Young's modulus, mean nearest-neighbour distance and Debye temperature of crystals of space group C2 that contain nitrogen, calculated values

The table below gives the Young's modulus, mean nearest-neighbour distance and Debye temperature of 9 crystals of space group C2 that contain nitrogen, all calculated with SevenNet-l3i5 in SevenNet.

```json
[
  {"crystal": "SiGe2Sn3N8", "Young's modulus (GPa)": 155.95, "mean nearest-neighbour distance (Å)": 1.86, "elastic Debye temperature (K)": 452},
  {"crystal": "Zr3Ge3N8", "Young's modulus (GPa)": 151.36, "mean nearest-neighbour distance (Å)": 1.91, "elastic Debye temperature (K)": 457},
  {"crystal": "Ga3In2N5", "Young's modulus (GPa)": 180.73, "mean nearest-neighbour distance (Å)": 2.02, "elastic Debye temperature (K)": 464},
  {"crystal": "ZrHfN2", "Young's modulus (GPa)": 316.35, "mean nearest-neighbour distance (Å)": 2.25, "elastic Debye temperature (K)": 500},
  {"crystal": "TiMoN", "Young's modulus (GPa)": 227.40, "mean nearest-neighbour distance (Å)": 2.07, "elastic Debye temperature (K)": 501},
  {"crystal": "HfNbCN", "Young's modulus (GPa)": 337.97, "mean nearest-neighbour distance (Å)": 2.22, "elastic Debye temperature (K)": 517},
  {"crystal": "Zr2HfTiN4", "Young's modulus (GPa)": 325.67, "mean nearest-neighbour distance (Å)": 2.24, "elastic Debye temperature (K)": 571},
  {"crystal": "Si3Ge2SnN8", "Young's modulus (GPa)": 247.31, "mean nearest-neighbour distance (Å)": 1.78, "elastic Debye temperature (K)": 658},
  {"crystal": "Si3Ge3N8", "Young's modulus (GPa)": 300.65, "mean nearest-neighbour distance (Å)": 1.77, "elastic Debye temperature (K)": 764}
]
```

Si3Ge3N8 has the highest Debye temperature in the table (764 K). The lowest Debye temperature belongs to SiGe2Sn3N8 (452 K). On the whole, the Young's modulus is higher where the Debye temperature is higher. An exception is Si3Ge3N8: its Debye temperature is higher than that of HfNbCN (764 K against 517 K), yet its Young's modulus is lower (300.65 GPa against 337.97 GPa). For ZrHfN2 and TiMoN, the Debye temperature hardly differs (500 K, 501 K), while the Young's modulus does (316.35 GPa, 227.40 GPa). The 3 crystals that contain silicon have a mean Debye temperature of 625 K. For the others the mean is 502 K.